For 15 crystals that contain tungsten, the table gives the Fermi velocity and density of states near the Fermi level as calculated with PBEsol in VASP 6.6.1. The formula fixes the mean atomic mass, so no calculation enters it.

| crystal | mean atomic mass (u) | mean Fermi velocity (×10⁵ m/s) | DOS within 0.2 eV of the Fermi level (states/eV per atom) |
|---|---|---|---|
| HfWC2 (P4/mmm) | 96.59 | 7.78 | 0.35 |
| NbW2Mo (Cmm2) | 139.13 | 7.30 | 0.42 |
| TiWN2 (P4/mmm) | 64.93 | 6.52 | 0.51 |
| TaWCN (P4/mmm) | 97.70 | 6.48 | 0.51 |
| Al2WMo (C2/m) | 83.44 | 6.47 | 0.51 |
| HfWN2 (P4/mmm) | 97.59 | 6.24 | 0.50 |
| ZrWN2 (P4/mmm) | 75.77 | 6.22 | 0.51 |
| NiWSi2 (P4/mmm) | 74.68 | 4.83 | 0.46 |
| TiW3 (Cmmm) | 149.85 | 4.73 | 0.77 |
| TaRu2W (Pmmm) | 141.73 | 4.27 | 1.05 |
| W3Mo (Cu3Au type) | 161.87 | 4.05 | 1.21 |
| NbWC2 (Pmm2) | 75.19 | 3.71 | 0.61 |
| Fe3W (Cu3Au type) | 87.84 | 3.05 | 1.07 |
| CoW (CsCl type) | 121.39 | 2.82 | 1.83 |
| Co2W (P-3m1) | 100.57 | 2.76 | 1.36 |

Of all entries, HfWC2 shows the highest Fermi velocity (7.78 ×10⁵ m/s), while Co2W shows the lowest Fermi velocity (2.76 ×10⁵ m/s). Crystals with a higher density of states near the Fermi level mostly have a lower Fermi velocity. The tendency fails for TiWN2 against NiWSi2: the density of states near the Fermi level of TiWN2 is higher (0.51 states/eV per atom versus 0.46 states/eV per atom), and still its Fermi velocity is higher (6.52 ×10⁵ m/s versus 4.83 ×10⁵ m/s). Compare also TaWCN and HfWN2: the density of states near the Fermi level is 0.51 states/eV per atom for TaWCN and 0.50 states/eV per atom for HfWN2, so TaWCN has the higher density of states near the Fermi level. The Fermi velocity, however, is higher for TaWCN (6.48 ×10⁵ m/s) than for HfWN2 (6.24 ×10⁵ m/s). The mean Fermi velocity comes to 6.37 ×10⁵ m/s for the 4 crystals that contain nitrogen, against 4.71 ×10⁵ m/s for the rest. No steady trend in the Fermi velocity appears down the group: TiWN2 6.52 ×10⁵ m/s, ZrWN2 6.22 ×10⁵ m/s, HfWN2 6.24 ×10⁵ m/s.